**Table of work function and density of states near the Fermi level for films that contain silicon**

Calculations with PBE, carried out in CP2K 2026.2, gave the work function and density of states near the Fermi level of 20 films that contain silicon shown in the table. Before the properties were calculated, each structure had been relaxed at the PBEsol level.

```
crystal	crystal structure	film	work function (eV)	DOS within 0.2 eV of the Fermi level (states/eV per atom)
PtSi(001)	Pnma	11.8 Å	4.732	0.28
NiSi2(100)	I4/mcm	5.5 Å	4.881	0.29
Si2Ge2SnC(100)	Imm2	5.4 Å	4.644	0.31
Si3GeC6(001)	–	8 Å, Ge at the surface	4.811	0.34
Si3C(11-20)	R3m	4.9 Å	5.034	0.36
Pd2SiGe(010)	Pmc2_1	18.5 Å	4.292	0.39
TiNbSi4(010)	P2_1/m	7.1 Å	4.499	0.41
NiPdSi2(010)	P2_1/m	8.5 Å	4.641	0.41
ZrTiSi2Ge2(100)	C2	8.7 Å	4.157	0.45
YNiSi3(100)	Cmmm	7.8 Å	4.259	0.46
PdPtSi(010)	C2/m	7.9 Å	5.024	0.54
HfMoSi(010)	Pnma	6.9 Å	3.979	0.58
ZrPtSi2(010)	Pmc2_1	20.8 Å	3.017	0.60
NbMoSi4(0001)	–	9 Å, Mo at the surface	4.452	0.64
Ta2NbSi6(001)	–	13 Å, Ta at the surface	4.292	0.66
TaWSi3Ge(010)	Amm2	6.9 Å	4.434	0.67
HfCo2Si(110)	P4/mmm	5.9 Å	4.041	0.77
Ti5Al3Si2(110)	–	10 Å, Si at the surface	3.689	0.81
VSi2(0001)	P6_222	10.5 Å	4.372	0.89
ZrTiSi2(010)	Pmc2_1	5.1 Å	4.013	1.14
```

With 1.14 states/eV per atom, ZrTiSi2(010) showed the highest density of states near the Fermi level of all entries. At the other end, the density of states near the Fermi level of PtSi(001) was 0.28 states/eV per atom. A tendency was seen for the density of states near the Fermi level to be lower in crystals with a larger work function. An exception was VSi2(0001), whose work function of 4.372 eV exceeded the 3.979 eV of HfMoSi(010), while its density of states near the Fermi level of 0.89 states/eV per atom was higher than the 0.58 states/eV per atom of HfMoSi(010). Averaged over the 3 crystals that contain carbon, the density of states near the Fermi level was 0.34 states/eV per atom, whereas the average over the rest was 0.59 states/eV per atom.